# Table of density and mean nearest-neighbour distance for crystals that contain tantalum

Below are the density and mean nearest-neighbour distance of 8 crystals that contain tantalum. All values come from calculations with PET-OMat-S+D3(BJ) in UPET 0.3.1.

```
crystal             density (g/cm³)  mean nearest-neighbour distance (Å)
TaVO5 (Pnma)                    4.4                               1.7829
TaV2SbO10 (P4)                  5.2                               1.7840
TaAlO4 (C2/m)                   6.3                               1.8716
TaMo3Se3S5 (P3m1)               6.5                               2.4581
Ta3NbSe16I2 (F222)              6.4                               2.5431
TaBiBr8 (P2/m)                  5.3                               2.5881
TaNbSb2 (Pc)                   10.3                               2.7719
TaNb2Sb3 (Cm)                   9.7                               2.7746
```

With 10.3 g/cm³, the density of TaNbSb2 is the highest in the table. The density of TaVO5, 4.4 g/cm³, is the lowest. As a tendency, a higher density goes with a larger mean nearest-neighbour distance. A few crystals may depart from it.

An exception can be seen in TaMo3Se3S5 and TaBiBr8. With a density of 6.5 g/cm³ against 5.3 g/cm³, TaMo3Se3S5 has the higher density, and still its mean nearest-neighbour distance is smaller: 2.4581 Å against 2.5881 Å for TaBiBr8. The density of TaAlO4 (6.3 g/cm³) is close to that of Ta3NbSe16I2 (6.4 g/cm³). Their mean nearest-neighbour distance, however, differs clearly, at 1.8716 Å against 2.5431 Å. Among the crystals, 3 contain niobium. Their mean density is 8.8 g/cm³, while the other crystals have a mean of 5.5 g/cm³.